Calculations with MACE-MPA-0 in MACE 0.3.16 give the Poisson's ratio, mean nearest-neighbour distance and transverse speed of sound of the 17 crystals of three elements shown in the table.

```
crystal	structure	Poisson's ratio	mean nearest-neighbour distance (Å)	transverse speed of sound (km/s)
ScAlO3	cubic perovskite	0.258	1.97	5.5
Zr3C2N	P-3m1	0.219	2.32	5.2
ZrTi5N6	C2/m	0.259	2.11	5.0
ZrAl2O5	Cmcm	0.296	1.90	4.2
Zr3Ta5N8	Amm2	0.291	2.22	3.6
Fe2Ni2N	P4/mmm	0.290	2.02	3.4
NbMoAs4	P2/m	0.267	2.59	3.3
AlIn2P3	P3m1	0.312	2.48	2.9
AlRu2W	Heusler	0.371	2.64	2.6
CoNi3Pd2	C2	0.340	2.56	2.6
Zn5CdO6	P3m1	0.370	2.02	2.4
MgZn2Se3	Imm2	0.316	2.51	2.2
In3SbAs2	Cm	0.325	2.71	1.8
LaSn2Pb	P4/mmm	0.316	3.43	1.6
MgScAu6	P-3m1	0.375	2.93	1.4
In2Ni3Au	I4mm	0.406	2.56	1.4
TiTaNb2	P4mm	0.456	2.85	1.1
```

Transverse speed of sound and mean nearest-neighbour distance tend to move in opposite directions, a higher transverse speed of sound mostly going with a smaller mean nearest-neighbour distance. NbMoAs4 departs from this: its transverse speed of sound is higher than that of Zn5CdO6 (3.3 km/s against 2.4 km/s), yet its mean nearest-neighbour distance is larger (2.59 Å against 2.02 Å). The largest mean nearest-neighbour distance, 3.43 Å, belongs to LaSn2Pb, the smallest, 1.90 Å, to ZrAl2O5.